**Crystals that contain lutetium and their elastic constant C12 and longitudinal speed of sound**

Below are the elastic constant C12 and longitudinal speed of sound of 11 crystals that contain lutetium. All values come from PET-OMAD-S calculations run in UPET.

```json
[
  {"crystal": "LuPt3", "structure": "Cu3Au type", "C12 (GPa)": 153.93, "longitudinal speed of sound (km/s)": 4.0},
  {"crystal": "LuRh3B", "structure": "Pm-3m", "C12 (GPa)": 116.80, "longitudinal speed of sound (km/s)": 4.9},
  {"crystal": "LuRu2Si2", "structure": "I4/mmm", "C12 (GPa)": 115.16, "longitudinal speed of sound (km/s)": 5.2},
  {"crystal": "LuRu2Sn", "structure": "Heusler", "C12 (GPa)": 104.69, "longitudinal speed of sound (km/s)": 4.6},
  {"crystal": "LuPd2Pb", "structure": "Heusler", "C12 (GPa)": 98.82, "longitudinal speed of sound (km/s)": 3.3},
  {"crystal": "LuPtSb", "structure": "half-Heusler", "C12 (GPa)": 68.40, "longitudinal speed of sound (km/s)": 3.7},
  {"crystal": "LuHg", "structure": "CsCl type", "C12 (GPa)": 62.77, "longitudinal speed of sound (km/s)": 2.9},
  {"crystal": "LuTlS2", "structure": "R-3m", "C12 (GPa)": 36.47, "longitudinal speed of sound (km/s)": 3.1},
  {"crystal": "LuTlSe2", "structure": "R-3m", "C12 (GPa)": 26.05, "longitudinal speed of sound (km/s)": 2.8},
  {"crystal": "CsLuS2", "structure": "R-3m", "C12 (GPa)": 23.98, "longitudinal speed of sound (km/s)": 3.5},
  {"crystal": "LuTlTe2", "structure": "R-3m", "C12 (GPa)": 17.93, "longitudinal speed of sound (km/s)": 2.6}
]
```

With some exceptions, the crystals whose elastic constant C12 is higher also show a higher longitudinal speed of sound. The trend does not hold for LuHg and CsLuS2. Although LuHg has the higher elastic constant C12 (62.77 GPa against 23.98 GPa), its longitudinal speed of sound is lower: 2.9 km/s against 3.5 km/s.